Lattice parameter a, density and formation energy of crystals of space group P3m1 that contain carbon

For 8 crystals of space group P3m1 that contain carbon, lattice parameter a, density and formation energy were calculated with PBE, using VASP 6.6.1. The results are collected below.

\begin{tabular}{lrrr}
\hline
crystal & a (Å) & density (g/cm³) & formation energy (eV/atom) \\
\hline
Nb5MoAs3C3 & 3.204 & 8.0 & -0.414 \\
HfTa2CN2 & 3.173 & 14.3 & -1.035 \\
TiMoC & 3.015 & 6.8 & -0.497 \\
HfTa4NbC2N4 & 3.009 & 13.1 & -0.871 \\
TaNb2CN2 & 2.990 & 10.1 & -0.885 \\
Ge5C7 & 2.982 & 5.2 & 0.756 \\
Ti3V5C4 & 2.950 & 5.3 & -0.448 \\
SiC3 & 2.826 & 3.3 & 0.432 \\
\hline
\end{tabular}

The largest lattice parameter a belongs to Nb5MoAs3C3 with 3.204 Å, the smallest lattice parameter a to SiC3 with 2.826 Å. For most crystals, the larger the lattice parameter a, the higher the density.

Compare Nb5MoAs3C3 and HfTa4NbC2N4. With 3.204 Å, the lattice parameter a of Nb5MoAs3C3 is larger than the 3.009 Å of HfTa4NbC2N4, yet its density, 8.0 g/cm³, is lower than 13.1 g/cm³. A further case is TiMoC against TaNb2CN2. Although TiMoC has the larger lattice parameter a (3.015 Å versus 2.990 Å), its density is lower, at 6.8 g/cm³ compared with 10.1 g/cm³ for TaNb2CN2. TaNb2CN2 and Ge5C7 have nearly the same lattice parameter a (2.990 Å and 2.982 Å) but clearly different densities (10.1 g/cm³ and 5.2 g/cm³).

PBE usually gives volumes slightly larger than measured, and so densities slightly too low.